# Calculated work function and density of states near the Fermi level of films that contain nickel

Here we consider 8 films that contain nickel and report their work function and density of states near the Fermi level, which were calculated at the HSE06 level with the unnamed code. The geometries were taken from an earlier relaxation with r2SCAN.

| crystal | crystal structure | film | work function (eV) | DOS within 0.2 eV of the Fermi level (states/eV per atom) |
|---|---|---|---|---|
| ZnBe6Ni(11-20) | R-3m | 5.5 Å | 5.038 | 0.287 |
| Ni3Sn(10-10) | P6_3/mmc | 9.1 Å | 4.414 | 0.468 |
| NiSi2(311) | fluorite | 19.5 Å | 4.974 | 0.184 |
| NiPdGe2(010) | P2_1/m | 3.5 Å | 5.085 | 0.355 |
| Al4CoNiRu2(100) | I4/mmm | 8.3 Å | 4.837 | 0.394 |
| Ni2PtRu3(100) | Pmma | 7.4 Å | 5.022 | 0.851 |
| Al6NiCuPt2(11-20) | P3m1 | 6.2 Å | 4.727 | 0.335 |
| NiCuAgSn(010) | P2_1/m | 8.6 Å | 4.594 | 0.305 |

The work function ranges from 4.414 eV for Ni3Sn(10-10) to 5.085 eV for NiPdGe2(010). The density of states near the Fermi level does not follow the work function in any recognizable way across these crystals. Consider ZnBe6Ni(11-20) and Ni2PtRu3(100): their work functions nearly coincide (5.038 eV and 5.022 eV), whereas the density of states near the Fermi level is 0.287 states/eV per atom for the former and 0.851 states/eV per atom for the latter.